Computed density, formation energy and volume per atom for a set of crystals of four elements

In this example, 6 crystals of four elements are compared. Their density, formation energy and volume per atom were calculated with PBE, using Quantum ESPRESSO. The column of mean atomic mass was not produced by the calculations. It is simply worked out from the formula.

| crystal | mean atomic mass (u) | density (g/cm³) | formation energy (eV/atom) | volume per atom (Å³) |
|---|---|---|---|---|
| Ta4WMoC6 (P3m1) | 90 | 13.6 | −0.38 | 10.94 |
| NbSnPb2O6 (P4/mmm) | 72 | 8.4 | −1.63 | 14.23 |
| Y2Al2SiGe (C2/m) | 55 | 4.6 | −0.66 | 20.08 |
| Ti2Mo2CN (Pm) | 52 | 7.0 | −0.73 | 12.33 |
| Sr2CdGeO5 (Pmm2) | 49 | 5.1 | −1.86 | 15.87 |
| CaMg2Sn2S5 (I4/mmm) | 49 | 3.6 | −1.11 | 22.15 |

The density ranges from 3.6 g/cm³ for CaMg2Sn2S5 to 13.6 g/cm³ for Ta4WMoC6. In general, the density tends to be lower where the volume per atom is larger. This is a tendency, not a strict rule. An exception to this tendency is formed by NbSnPb2O6 and Ti2Mo2CN. The volume per atom of NbSnPb2O6 is larger (14.23 Å³ against 12.33 Å³), yet its density (8.4 g/cm³) is higher than that of Ti2Mo2CN (7.0 g/cm³). Why is NbSnPb2O6 denser than Ti2Mo2CN when its atoms occupy more space? The atoms of NbSnPb2O6 are heavier on average (72 u compared with 52 u), and this outweighs the larger volume.